# Calculated density and volume per atom of crystals of two elements

The following values of the density and volume per atom refer to 16 crystals of two elements and were obtained from revPBE+D3(BJ) calculations performed with GPAW. The column giving the mean atomic mass follows from the formula and therefore carries no computational uncertainty.

| crystal | structure | density (g/cm³) | volume per atom (Å³) | mean atomic mass (u) |
|---|---|---|---|---|
| TlCl | CsCl type | 6.54 | 30.46 | 119.91 |
| PtSe2 | CdI2 type | 10.17 | 19.21 | 117.67 |
| MoTe2 | P6_3/mmc | 8.45 | 23.00 | 117.05 |
| SbAs | R3m | 6.78 | 24.08 | 98.34 |
| TaN | rock salt | 15.47 | 10.46 | 97.48 |
| Cu3Au | Cu3Au type | 12.66 | 12.71 | 96.90 |
| CdSe | wurtzite | 5.64 | 28.15 | 95.69 |
| SnSe2 | CdI2 type | 6.13 | 24.97 | 92.22 |
| TiSe2 | CdI2 type | 5.78 | 19.71 | 68.60 |
| SnS2 | CdI2 type | 4.66 | 21.73 | 60.94 |
| ZrS2 | CdI2 type | 4.10 | 20.95 | 51.78 |
| GaF | zinc blende | 3.00 | 24.51 | 44.36 |
| GaN | wurtzite | 5.85 | 11.89 | 41.87 |
| TiS2 | CdI2 type | 3.62 | 17.12 | 37.33 |
| BP | wurtzite | 3.07 | 11.29 | 20.89 |
| SiC | wurtzite | 3.25 | 10.23 | 20.05 |

Crystals with a higher density tend, on the whole, to have a higher mean atomic mass as well. The tendency does not hold for TaN and TlCl. With a density of 15.47 g/cm³, TaN exceeds TlCl (6.54 g/cm³) in this respect, but its mean atomic mass of 97.48 u is lower than that of TlCl, which is 119.91 u. The lower density of TlCl compared with TaN comes from its volume per atom, 30.46 Å³ as opposed to 10.46 Å³, which more than offsets the greater mass of its atoms. A further exception is GaN, whose density is higher than that of SnS2 (5.85 g/cm³ against 4.66 g/cm³), yet whose mean atomic mass, at 41.87 u, is lower than the 60.94 u found for SnS2. Although its atoms are heavier, SnS2 is the less dense of the two, because they take up more room: a volume per atom of 21.73 Å³ against 11.89 Å³ for GaN. Among the crystals listed, TaN has the highest density, at 15.47 g/cm³, and GaF the lowest, at 3.00 g/cm³.